For each of 13 crystals of space group Pm-3m that contain fluorine, we calculated the effective hole mass, Young's modulus and static permittivity with PBEsol, using VASP 6.6.1.

```
crystal	hole mass (mₑ)	Young's modulus (GPa)	static relative permittivity
Ba3SrF8	3.148	72.6	8.2
K4HF3	1.209	41.3	6.5
Sr3PbF8	2.526	82.8	10.3
Cs4HF3	0.523	26.5	9.9
Hg3PbF8	2.482	45.3	13.4
CdPb3F8	2.321	68.5	18.9
Na4H3F	1.415	53.9	8.0
Cd3PbF8	2.290	73.5	10.9
Ca3PbF8	2.220	92.6	10.7
BaSr3F8	2.775	82.8	7.5
K4H3F	1.122	31.3	7.7
Cs4H3F	0.568	21.2	11.1
Sr3CdF8	3.466	83.8	7.8
```

- At the two ends of the Young's modulus range stand Ca3PbF8, at the top with 92.6 GPa, and Cs4H3F, at the bottom with 21.2 GPa.
- Crystals with a higher Young's modulus tend to have a larger effective hole mass as well, though not without exceptions.
- Compare Ca3PbF8 and Ba3SrF8. The Young's modulus of Ca3PbF8 (92.6 GPa) is higher than that of Ba3SrF8 (72.6 GPa), but the effective hole mass of Ca3PbF8 (2.220 mₑ) is smaller than that of Ba3SrF8 (3.148 mₑ).
- Among the crystals that contain hydrogen, 5 in number, the mean Young's modulus is 34.8 GPa, against 75.2 GPa among the others.